This data set holds 16 crystals of space group P4/mmm with their Young's modulus and elastic constant C11, all calculated with PET-OMat-S using UPET 0.3.1.

```
crystal    Young's modulus (GPa)  C11 (GPa)
Cs2InAuI6                     20      35.11
LaPbBi2                       45      58.97
La2ZnAg                       55      71.89
Al5FeCu4                     117     168.38
CrMoO6                       204     206.06
ZnAl3Ni4                     156     180.99
MnNi6Pt5                     211     330.04
ScInCo6N2                    210     291.04
Sr2TaVO6                     199     259.79
BaZrFe2O6                    146     244.42
Co3Cu                        208     308.59
TaNbC2                       423     511.61
BaNa2IN                       46      45.30
ZnPt                         169     279.38
Nb3AlCu2                     140     226.37
CoRuSi2                      242     349.52
```

Where the Young's modulus was higher, the elastic constant C11 was mostly higher too. Not every pair followed it. CrMoO6 had a higher Young's modulus than BaZrFe2O6 (204 GPa against 146 GPa), but an elastic constant C11 of 206.06 GPa, which was lower than the 244.42 GPa of BaZrFe2O6. ZnAl3Ni4 compared with Nb3AlCu2 is an exception too. Although the Young's modulus of ZnAl3Ni4 is higher (156 GPa against 140 GPa), its elastic constant C11 is lower: 180.99 GPa against 226.37 GPa. Of the crystals in the table, 3 contain cobalt. Their mean elastic constant C11 was 316.38 GPa, against 201.41 GPa for the others. Of all entries, TaNbC2 had the highest elastic constant C11, at 511.61 GPa, and Cs2InAuI6 the lowest, at 35.11 GPa.

Calculations of this kind do not show whether a crystal can be made, and some of the crystals here exist only on paper.